Calculated distance to the site's neighbours and change in volume per atom for point defects in crystals that contain tin

Here we compare 10 point defects in crystals that contain tin. We calculate their distance to the site's neighbours and change in volume per atom with PBEsol, using the unnamed code.

```
crystal      crystal structure                      defect  mean distance to neighbours (Å)  change in volume (%)
Sn2Pb5Se3S4               Imm2                       25% P                            2.868                  −1.4
Si3Sn                      R3m  Mg-doped, cell of 32 atoms                            2.615                   1.6
Cu2ZnSnS4                  I-4  Cd-doped, cell of 32 atoms                            2.484                  −0.2
PtSn3SeS7                  R3m   P-doped, cell of 48 atoms                            2.586                   0.0
Cu2ZnSnSe4               I-42m  Co-doped, cell of 32 atoms                            2.336                   0.1
MoSiSn                  P3_212                    11.1% Al                            2.696                  −1.4
Ca3SnO                   Pm-3m                      25% Bi                            3.415                   0.4
CuPd2Sn                 P4/mmm                    12.5% Pb                            2.814                   0.7
SiSn                        Cm                    6.25% Ga                            2.471                  −1.7
Si4Sn3                     R3m                    4.17% Al                            2.550                   0.6
```

Mg-doped Si3Sn has the largest change in volume per atom in the table, 1.6 %, and SiSn with 6.25% Ga has the smallest change in volume per atom, −1.7 %. Here the change in volume per atom gives no clear guide to the distance to the site's neighbours.